Here are calculated values for 9 point defects in crystals that contain selenium, covering change in volume per atom and distance to the site's neighbours, obtained with PBE+D3(BJ) using GPAW.

| crystal | crystal structure | defect | change in volume (%) | mean distance to neighbours (Å) |
|---|---|---|---|---|
| Hf2Se3S | P3m1 | P-doped, cell of 24 atoms | −1.45 | 2.5458 |
| Ga2In2TeSe3 | P3m1 | Mn-doped, cell of 32 atoms | −1.43 | 2.4744 |
| Mo4Se7S | P3m1 | 25% Nb | 1.60 | 2.5692 |
| Mo2Te2SeS | P3m1 | P-doped, cell of 24 atoms | −0.92 | 2.4424 |
| Pt2Te2SeS | Pm | 25% As | 0.54 | 2.5585 |
| GaInTeSe | R3m | 25% Pb | 4.79 | 2.8808 |
| W3MoSe8 | Pmm2 | Te-doped, cell of 24 atoms | 1.51 | 2.7010 |
| TaWSe4 | P-6m2 | 25% Bi | 6.19 | 3.0772 |
| GaInSe2 | P-6m2 | Sn-doped, cell of 32 atoms | 1.28 | 2.6719 |

On the whole, a larger distance to the site's neighbours goes along with a larger change in volume per atom in this set. This does not hold for P-doped Hf2Se3S and P-doped Mo2Te2SeS: the distance to the site's neighbours of P-doped Hf2Se3S is larger (2.5458 Å compared with 2.4424 Å), but its change in volume per atom is smaller, −1.45 % against −0.92 %. TaWSe4 with 25% Bi has the largest distance to the site's neighbours in the table at 3.0772 Å, while P-doped Mo2Te2SeS has the smallest at 2.4424 Å.